## Crystals of space group I4/mmm: calculated effective electron mass, maximum zone-centre phonon frequency without LO shift and band gap

The table lists the effective electron mass, maximum zone-centre phonon frequency without LO shift and band gap of 9 crystals of space group I4/mmm, calculated at the PBEsol level with VASP 6.6.1.

| crystal | electron mass (mₑ) | max. phonon at Γ, no LO shift (cm⁻¹) | band gap (eV) |
|---|---|---|---|
| Sr2ZnP2 | 0.420 | 414 | 0.298 |
| Cs5Sr2Sb3 | 0.207 | 121 | 0.378 |
| Cs2AgAuCl6 | 0.272 | 323 | 0.492 |
| Ca4Sb2O | 0.202 | 346 | 0.801 |
| CsAgO | 0.387 | 503 | 1.416 |
| Ba3Y2S6 | 0.977 | 371 | 1.542 |
| BaLi2Ta2O7 | 0.416 | 780 | 2.150 |
| CdN2 | 2.544 | 2440 | 3.206 |
| Zr3Hf2O10 | 0.832 | 686 | 3.371 |

A higher maximum zone-centre phonon frequency without LO shift is, for the most part, accompanied by a larger effective electron mass. A counterexample is given by BaLi2Ta2O7 and Ba3Y2S6. With a maximum zone-centre phonon frequency without LO shift of 780 cm⁻¹, BaLi2Ta2O7 exceeds Ba3Y2S6 (371 cm⁻¹) in this respect, but its effective electron mass, 0.416 mₑ, is smaller than the 0.977 mₑ found for Ba3Y2S6. The largest effective electron mass in the table, 2.544 mₑ, belongs to CdN2, and the smallest, 0.202 mₑ, to Ca4Sb2O.

Band gaps calculated with PBEsol are usually smaller than the measured values.